## Point defects in crystals that contain zinc: defect formation energy and gap between filled and empty levels

The defect formation energy and gap between filled and empty levels below were calculated for 14 point defects in crystals that contain zinc with PBEsol, using GPAW.

```
crystal         crystal structure                                                                      defect  defect formation energy (eV)  gap between filled and empty levels (eV)
ZnCdSnO4                     Imma                                         Cd-on-Sn antisite, cell of 28 atoms                           4.4                                      0.00
Zn3CdS4                      P3m1                                  Zn vacancy (site 2 of 3), cell of 31 atoms                           4.0                                      0.00
ZnGeN2                       P3m1                                                Zn vacancy, cell of 35 atoms                           3.9                                      0.00
Zn6TeSeS4                    P3m1                                   S vacancy (site 2 of 4), cell of 35 atoms                           3.8                                      0.25
Zn3HgS4                      P3m1                                   S vacancy (site 6 of 8), cell of 47 atoms                           3.8                                      0.88
ZnTe                       P6_3mc                                  Te vacancy (site 2 of 2), cell of 31 atoms                           3.1                                      1.11
Zn3HgTe2Se2                  Pmm2                                  Zn vacancy (site 3 of 3), cell of 31 atoms                           2.4                                      0.00
Mg3Zn3CdHg5S12               P31m                                   S vacancy (site 4 of 6), cell of 23 atoms                           1.7                                      1.22
MgZnCd2S4                      Pm   S interstitial, −1.2% biaxial strain in the (001) plane, cell of 33 atoms                           0.9                                      1.60
Zn4Te2SeS                   P-42m                                          S-on-Se antisite, cell of 32 atoms                          −0.2                                      0.89
ZnCdSe2                     P-4m2                                         Zn-on-Cd antisite, cell of 32 atoms                          −0.2                                      0.75
MgZn2Te3                     P3m1                                            O interstitial, cell of 25 atoms                          −1.5                                      1.22
MgZn2O3                      P31m                           Mg-on-Zn antisite (site 2 of 2), cell of 36 atoms                          −2.4                                      1.52
Mg3ZnO4                      Cmmm  Mg-on-Zn antisite, −1% biaxial strain in the (001) plane, cell of 32 atoms                          −2.8                                      3.62
```

As defect formation energy rises, gap between filled and empty levels mostly falls. The Te vacancy in ZnTe and the Zn-on-Cd antisite in ZnCdSe2 break the pattern. The defect formation energy of the Te vacancy in ZnTe is higher (3.1 eV against −0.2 eV), but its gap between filled and empty levels is larger (1.11 eV against 0.75 eV). The S vacancy in Zn6TeSeS4 and the Zn vacancy in Zn3HgTe2Se2 are another exception. The S vacancy in Zn6TeSeS4 has the higher defect formation energy (3.8 eV against 2.4 eV), yet its gap between filled and empty levels is larger than that of the Zn vacancy in Zn3HgTe2Se2 (0.25 eV against 0.00 eV). For the 5 crystals that contain magnesium, the mean gap between filled and empty levels comes to 1.84 eV. The remaining crystals give 0.43 eV. All defects are neutral, with energies referring to atoms exchanged with the pure elements.